# Calculated substitution energy and change in volume per atom for carbon-doped crystals

For 8 carbon-doped crystals, I calculated substitution energy and change in volume per atom with LDA in Quantum ESPRESSO, and the table collects them.

| crystal | crystal structure | defect | substitution energy (eV) | change in volume (%) |
|---|---|---|---|---|
| SiGe | Pmm2 | C-doped, cell of 24 atoms | 1.60 | -5.127 |
| MoP | WC type | C-doped, cell of 36 atoms | 2.42 | -1.515 |
| TaWMo3P5 | P3m1 | C-doped, cell of 40 atoms | 2.08 | -1.333 |
| YB4 | P4/mbm | C-doped, cell of 40 atoms | 1.17 | -0.845 |
| GaInN2 | P3m1 | C-doped, +0.75% biaxial strain in the (0001) plane, cell of 36 atoms | 3.90 | 0.550 |
| YSc2N3 | I4/mmm | C-doped, cell of 30 atoms | 4.46 | 0.804 |
| Si3Ge3N8 | Pm | C-doped, cell of 28 atoms | 3.63 | 0.993 |
| ScAlInN3 | P3m1 | C-doped, cell of 24 atoms | 4.44 | 1.065 |

The largest change in volume per atom in the table belongs to C-doped ScAlInN3 at 1.065 %, and the smallest to C-doped SiGe at -5.127 %. Mostly, the crystals with a larger change in volume per atom also show a higher substitution energy. Against the tendency, C-doped YB4 and C-doped MoP stand the other way round in substitution energy: C-doped YB4 has the larger change in volume per atom (-0.845 % vs. -1.515 %), but a substitution energy of 1.17 eV, which is lower than 2.42 eV. The 4 crystals that contain nitrogen have a mean change in volume per atom of 0.853 %, the others one of -2.205 %. Energies refer to neutral defects, with atoms exchanged with the pure elements.